This table holds calculated Debye temperature, elastic constant C12 and band gap for 9 crystals that contain oxygen. The calculations were done in the unnamed plane-wave code at the PBEsol level.

\begin{tabular}{lrrrr}
\hline
crystal & structure & elastic Debye temperature (K) & C12 (GPa) & band gap (eV) \\
\hline
Ba2TaAlO6 & P4/mmm & 549 & 105.6 & 0.9 \\
Zn5CdO6 & P3m1 & 345 & 110.5 & 0.2 \\
Mg2TiSiO6 & R3 & 800 & 152.0 & 3.5 \\
Ca2TiFeO6 & P4/mmm & 737 & 100.2 & 0.0 \\
VO & Pm-3m & 832 & 113.8 & 0.0 \\
LiCoO2 & R-3m & 696 & 112.2 & 1.0 \\
Sr2CuTeO6 & I4/m & 406 & 91.5 & 0.3 \\
WPbO4 & I4\_1/a & 236 & 71.5 & 3.2 \\
ThSO & P4/nmm & 359 & 94.7 & 0.9 \\
\hline
\end{tabular}

We see no clear connection between the Debye temperature and the band gap of these crystals.